### Computed surface energy and work function of some films with (110) faces that contain nitrogen

For 11 films with (110) faces that contain nitrogen, the following table gives the surface energy and work function. All values were calculated with r2SCAN, using the unnamed code.

```
crystal,crystal structure,film,surface energy (J/m²),work function (eV)
ZrHfN2(110),P4/mmm,6.8 Å,1.59,2.111
ZrN(110),rock salt,4.8 Å,2.93,3.043
NbN(110),zinc blende,13.5 Å,0.29,3.980
Ti2N(110),rutile,13.9 Å,2.63,3.596
InN(110),rock salt,8.2 Å,1.86,4.465
Ti2CN(110),P4/mmm,8.6 Å,1.56,3.442
V3GeN(110),Cmcm,5.7 Å,2.31,3.933
Zr2CN(110),P4/mmm,6.9 Å,1.62,2.772
Hf3TiC2N2(110),P4mm,11.4 Å,1.60,2.891
Y4HfN5(110),I4/m,10.7 Å,1.86,1.833
TiN(110),rock salt,13.4 Å,2.95,2.956
```

No crystal in the table exceeds InN(110) in work function, which reaches 4.465 eV there, and none falls below Y4HfN5(110), at 1.833 eV. Knowing the work function of a crystal in this table tells us little about its surface energy. A similar work function does not mean a similar surface energy. For NbN(110) the values are 3.980 eV and 0.29 J/m², for V3GeN(110) they are 3.933 eV and 2.31 J/m².